Calculated densities of states near the Fermi level of crystals that contain tantalum

This table holds the densities of states near the Fermi level that I calculated for 14 crystals that contain tantalum. The calculations were done with TPSS in VASP 6.6.1. The geometries had been relaxed with PBEsol before I ran these calculations. The column with the mean atomic mass comes from the formulas, not from the calculations.

| crystal | DOS within 0.2 eV of the Fermi level (states/eV per atom) | mean atomic mass (u) |
|---|---|---|
| TaW (Cmmm) | 0.71 | 182 |
| Ta2Ni (I4/mcm) | 0.98 | 140 |
| Ta2N (I4_1/amd) | 0.39 | 125 |
| TaCoRuMo (Pmmm) | 1.01 | 109 |
| TaAgP2 (R-3m) | 0.34 | 88 |
| TaAl2Ru (I4/mmm) | 0.89 | 84 |
| TiTa2N3 (P-6) | 0.24 | 75 |
| TiTaPb2O6 (P4/mmm) | 0.29 | 74 |
| TaAlSe2O2 (Cmmm) | 0.16 | 66 |
| Sr2TaBiO6 (P4/mmm) | 0.11 | 66 |
| ScTaBO (P-6m2) | 0.23 | 63 |
| Ti2TaC2N (P-3m1) | 0.35 | 52 |
| TaCrP8 (C2) | 0.25 | 48 |
| TaSi4C5 (R3m) | 0.26 | 35 |

As a rule, the density of states near the Fermi level is higher where the mean atomic mass is higher, though not in every case. This does not hold for TiTa2N3 and Ti2TaC2N. Although TiTa2N3 has the higher mean atomic mass (75 u against 52 u), its density of states near the Fermi level of 0.24 states/eV per atom is lower than that of Ti2TaC2N, 0.35 states/eV per atom. Likewise, Sr2TaBiO6 does not follow the tendency when compared with TaSi4C5. With 66 u it has the higher mean atomic mass (against 35 u for TaSi4C5), while its density of states near the Fermi level is lower than that of TaSi4C5, at 0.11 states/eV per atom versus 0.26 states/eV per atom. Among the entries, 4 crystals contain oxygen. Their mean density of states near the Fermi level comes to 0.20 states/eV per atom, while the remaining crystals give 0.54 states/eV per atom.